Computed minimum direct gap, ionisation energy and mean nearest-neighbour distance of films with (11-20) faces that contain carbon

Below are 12 films with (11-20) faces that contain carbon with their minimum direct gap, ionisation energy and mean nearest-neighbour distance. Each value was calculated in the unnamed plane-wave code with PBEsol.

```
crystal                 crystal structure                     film  minimum direct gap (eV)  ionisation energy (eV)  mean nearest-neighbour distance (Å)
Hf2TiSi3C6(11-20)                       –  10 Å, Ti at the surface                     0.81                    4.11                               1.9174
Al2TeC(11-20)                         R3m                   12.7 Å                     0.51                    4.51                               2.1061
GeSnPb3C3(11-20)                     P3m1                    3.9 Å                     0.74                    4.77                               2.2000
Si3GeSn2C4(11-20)                     R3m                    3.4 Å                     1.00                    4.78                               1.9257
Si2GeC(11-20)                         R3m                    3.4 Å                     0.73                    4.87                               1.9896
WMoSi2C4(11-20)                      P3m1                    4.6 Å                     0.28                    4.89                               1.8728
WSiC2(11-20)                         P3m1                    4.6 Å                     0.28                    4.89                               1.8753
AlInCO(11-20)                        P3m1                    6.9 Å                     0.36                    4.93                               1.9170
CdCN2(11-20)                         R-3m                   15.9 Å                     2.24                    4.93                               1.4987
Rb3Sr3Se2C3O7F3(11-20)                  –   8 Å, Se at the surface                     2.77                    5.03                               1.8869
Hf2CN4(11-20)                       P-3m1                    7.0 Å                     2.12                    5.05                               1.6872
Rb3Sr3C3S2O7F3(11-20)                   –    8 Å, S at the surface                     3.17                    5.24                               1.8745
```

The highest ionisation energy belongs to Rb3Sr3C3S2O7F3(11-20) (5.24 eV). The lowest ionisation energy belongs to Hf2TiSi3C6(11-20) (4.11 eV). In most cases, the mean nearest-neighbour distance is smaller where the ionisation energy is higher. This is a tendency, not a rule. Rb3Sr3Se2C3O7F3(11-20) is an exception. Its ionisation energy is higher than that of WMoSi2C4(11-20) (5.03 eV against 4.89 eV). Yet its mean nearest-neighbour distance is larger: 1.8869 Å against 1.8728 Å. This also happens for Rb3Sr3C3S2O7F3(11-20) and CdCN2(11-20). Rb3Sr3C3S2O7F3(11-20) has a higher ionisation energy than CdCN2(11-20) (5.24 eV vs. 4.93 eV). Its mean nearest-neighbour distance is still larger than that of CdCN2(11-20) (1.8745 Å vs. 1.4987 Å). The ionisation energy is almost equal for WSiC2(11-20) and CdCN2(11-20), at 4.89 eV and 4.93 eV. The mean nearest-neighbour distance is not: 1.8753 Å for WSiC2(11-20), 1.4987 Å for CdCN2(11-20).